Calculated band gap and mean nearest-neighbour distance: single layers that contain oxygen

The band gap and mean nearest-neighbour distance in the following table are calculated values. They were obtained with r2SCAN in VASP for 9 single layers that contain oxygen.

| crystal | band gap (eV) | mean nearest-neighbour distance (Å) |
|---|---|---|
| WSO6 | 0.0 | 1.6427 |
| In2O | 0.0 | 2.4193 |
| TiClO | 0.0 | 2.1459 |
| ReWO6 | 0.0 | 1.8056 |
| NbGaSe2O2 | 1.3 | 2.0815 |
| ZnSnO2 | 1.4 | 2.0201 |
| BiSb3S4O2 | 2.1 | 2.3097 |
| Ta2MoO8 | 2.2 | 1.8118 |
| ZrHfO4 | 5.0 | 2.0929 |

The mean nearest-neighbour distance is practically the same for NbGaSe2O2 (2.0815 Å) and for ZrHfO4 (2.0929 Å). Even so, the band gap of NbGaSe2O2 is 1.3 eV and that of ZrHfO4 is 5.0 eV. For these crystals, knowing the mean nearest-neighbour distance tells you little about the band gap.